# Crystals that contain nitrogen: calculated density, formation energy, mean nearest-neighbour distance and bulk modulus

We used MACE 0.3.16 with MACE-MPA-0 to calculate the density, formation energy, mean nearest-neighbour distance and bulk modulus of 10 crystals that contain nitrogen, and the table summarizes what came out.

| crystal | density (g/cm³) | formation energy (eV/atom) | mean nearest-neighbour distance (Å) | bulk modulus (GPa) |
|---|---|---|---|---|
| Al2GaBP3N (Amm2) | 3.177 | -0.44 | 1.99 | 82 |
| Mg3Si2GeN6 (P31m) | 3.430 | -0.75 | 1.81 | 128 |
| CeNO4 (Cmcm) | 3.494 | -1.82 | 1.56 | 48 |
| LiGeNO (Pca2_1) | 4.005 | -1.26 | 1.83 | 83 |
| YSc4AlN6 (Cm) | 4.503 | -1.70 | 2.18 | 169 |
| Y4AlN5 (C2/m) | 5.513 | -1.47 | 2.33 | 163 |
| Zr4CN3 (Pmmm) | 7.019 | -1.58 | 2.30 | 251 |
| Zr2HfN3 (P2/m) | 9.257 | -1.77 | 2.27 | 258 |
| TaVN2 (Amm2) | 10.891 | -0.97 | 2.13 | 298 |
| TaW2N3 (R32) | 16.099 | -0.53 | 2.18 | 444 |

Of all the crystals listed, TaW2N3 has the highest bulk modulus (444 GPa) and CeNO4 the lowest (48 GPa). The density tends to follow the bulk modulus, being higher for most crystals whose bulk modulus is higher. Al2GaBP3N and CeNO4 go against this tendency: with a bulk modulus of 82 GPa, Al2GaBP3N exceeds CeNO4 (48 GPa) in this respect, yet its density, 3.177 g/cm³, is lower than that of CeNO4, 3.494 g/cm³.